Below are calculated mean nearest-neighbour distance, work function and surface energy for 7 films with (110) faces that contain carbon. Method: PBE, program: CP2K 2026.2.

<table>
<tr><th>crystal</th><th>crystal structure</th><th>film</th><th>mean nearest-neighbour distance (Å)</th><th>work function (eV)</th><th>surface energy (J/m²)</th></tr>
<tr><td>ZrHfC2(110)</td><td>P4/mmm</td><td>11.6 Å</td><td>2.28</td><td>4.238</td><td>1.757</td></tr>
<tr><td>HfNbCN(110)</td><td>P4/mmm</td><td>11.2 Å</td><td>2.19</td><td>3.311</td><td>1.496</td></tr>
<tr><td>TaNbC2(110)</td><td>P4/mmm</td><td>4.4 Å</td><td>2.14</td><td>3.464</td><td>1.730</td></tr>
<tr><td>Ti2CN(110)</td><td>P4/mmm</td><td>10.6 Å</td><td>2.08</td><td>3.468</td><td>1.462</td></tr>
<tr><td>NbC(110)</td><td>zinc blende</td><td>8.6 Å</td><td>2.04</td><td>3.967</td><td>1.970</td></tr>
<tr><td>W6C5(110)</td><td>C2/m</td><td>8.7 Å</td><td>2.03</td><td>4.406</td><td>2.189</td></tr>
<tr><td>LaC2(110)</td><td>I4/mmm</td><td>5.6 Å</td><td>1.74</td><td>2.300</td><td>0.579</td></tr>
</table>

Of all the crystals here, LaC2(110) has the smallest work function, 2.300 eV, and W6C5(110) the largest, 4.406 eV. There is a rough trend. A higher surface energy usually comes with a larger work function. HfNbCN(110) and Ti2CN(110) go against this. HfNbCN(110) has the higher surface energy of the two (1.496 J/m² against 1.462 J/m²), yet its work function is smaller: 3.311 eV against 3.468 eV.